# Calculated effective electron mass, effective hole mass and band gap of crystals that contain selenium

Using VASP, the effective electron mass, effective hole mass and band gap were calculated at the mBJ level for 7 crystals that contain selenium, and the values are summarised in the following table. All calculations were carried out on structures relaxed beforehand with r2SCAN+D3(BJ).

```
crystal           electron mass (mₑ)  hole mass (mₑ)  band gap (eV)
InSbSe3 (R3m)                   0.21           0.619           0.86
In2Se2S (P-3m1)                 0.35           0.454           0.99
In8Te2Se3S3 (Cm)                0.19           0.390           1.25
Al8Te2Se3S3 (Cm)                0.55           0.467           1.90
Al4Se3S (P3m1)                  0.69           0.719           1.97
Th2Se3S3 (Pm)                   0.68           1.419           2.20
Se2C (Pnma)                     1.43           1.340           2.45
```

Crystals with a larger band gap generally have a larger effective electron mass as well. The comparison of In8Te2Se3S3 with InSbSe3 runs counter to this trend. Although In8Te2Se3S3 has the larger band gap of the two (1.25 eV against 0.86 eV), its effective electron mass is smaller (0.19 mₑ against 0.21 mₑ). Se2C shows the largest effective electron mass (1.43 mₑ) and In8Te2Se3S3 the smallest (0.19 mₑ).